A survey of ionisation energy, band gap and electron affinity in films that contain zinc

The table below lists the calculated ionisation energy, band gap and electron affinity of 20 films that contain zinc. All values were obtained with HSE06@PBE in GPAW. Relaxation of the crystal structures preceded these calculations and was carried out with PBE.

```
crystal          crystal structure                     film  ionisation energy (eV)  band gap (eV)  electron affinity (eV)
BaZnPF(100)                 P4/nmm                    6.3 Å                    4.24          1.532                     2.7
Zn2CdTe3(11-20)               P3m1                    8.9 Å                    5.75          2.291                     3.5
Mg4ZnS5(100)                  C2/m                    5.3 Å                    5.81          2.516                     3.3
ZnCdTe2(11-20)                P3m1                    9.0 Å                    5.87          2.407                     3.5
ZnCd2Te3(11-20)               P3m1                    4.6 Å                    5.90          2.722                     3.2
MgZnO2(001)               I4_1/amd                    6.5 Å                    5.93          2.871                     3.1
MgZnTe2(110)                Pmc2_1                   11.6 Å                    6.00          2.718                     3.3
Zn2TeS(11-20)                  R3m                    8.2 Å                    6.05          2.619                     3.4
Zn2CdSe3(11-20)               P3m1                    8.3 Å                    6.38          2.459                     3.9
MgZnSe2(10-10)              P6_3mc                   10.8 Å                    6.45          2.657                     3.8
ZnSiN2(11-20)                  R3m                    7.6 Å                    6.50          2.483                     4.0
ZnSe(11-20)               wurtzite                    6.1 Å                    6.62          3.163                     3.5
ZnHgS2(11-20)                 P3m1                    6.0 Å                    6.71          2.701                     4.0
MgZnCdO3(11-20)               P3m1                    5.0 Å                    6.86          2.909                     4.0
ZnS(110)               zinc blende                   11.6 Å                    6.90          3.407                     3.5
ZnBeSe2(11-20)                P3m1                    3.9 Å                    6.93          4.254                     2.7
MgZn3O4(11-20)                P3m1                    6.6 Å                    7.43          3.464                     4.0
Mg2Zn2ClF7(100)                  –  13 Å, Cl at the surface                    7.90          2.817                     5.1
ZnF2(001)                   rutile                    6.3 Å                   10.31          6.214                     4.1
CaZnF4(001)                 I4_1/a                   11.2 Å                   10.32          7.303                     3.0
```

Broadly speaking, ionisation energy and band gap increase together in this table. One departure from the rule concerns ZnSiN2(11-20) and ZnCd2Te3(11-20). Although ZnSiN2(11-20) has the higher ionisation energy (6.50 eV, compared with 5.90 eV), its band gap of 2.483 eV is smaller than the 2.722 eV of ZnCd2Te3(11-20). Those 4 crystals that contain fluorine average 4.466 eV in band gap, while the remaining ones average 2.853 eV.